**Crystals of three elements: density of states near the Fermi level, maximum atomic spin moment and degree of spin polarisation near the Fermi level**

We calculated the density of states near the Fermi level, maximum atomic spin moment and degree of spin polarisation near the Fermi level of 8 crystals of three elements with LDA, using CP2K. The results are summarized in the table. Structural relaxation was done beforehand, with r2SCAN. Mean atomic masses are derived from the formulas and are not outputs of the calculations.

```
crystal,DOS within 0.2 eV of the Fermi level (states/eV per atom),max. spin moment of an atom (μB),degree of spin polarisation (%),mean atomic mass (u)
Cr3NiSb4 (P-3m1),0.631,3.5,14.7,87.72
Cr3NiAs4 (P-3m1),0.733,3.0,16.7,64.30
CoNiSn2 (Pmma),0.678,0.9,25.9,88.76
MnCu2Sn (Cmcm),0.483,3.8,27.0,75.19
AlFe3C (Pm-3m),1.008,1.2,50.6,41.31
Cr3NiBi4 (P-3m1),0.512,3.8,62.5,131.33
Na2CoF6 (Fm-3m),0.756,0.8,100.0,24.32
TiCoF6 (Fm-3m),0.794,2.8,100.0,27.60
```

As a rule, the mean atomic mass is lower where the density of states near the Fermi level is higher, though the trend is not strict. Compare CoNiSn2 with MnCu2Sn: the density of states near the Fermi level is 0.678 states/eV per atom for CoNiSn2 and 0.483 states/eV per atom for MnCu2Sn, so CoNiSn2 has the higher density of states near the Fermi level. Its mean atomic mass, however, is higher, 88.76 u against 75.19 u. AlFe3C and Na2CoF6 also run against the tendency: AlFe3C has the higher density of states near the Fermi level (1.008 states/eV per atom against 0.756 states/eV per atom), yet its mean atomic mass is higher (41.31 u against 24.32 u).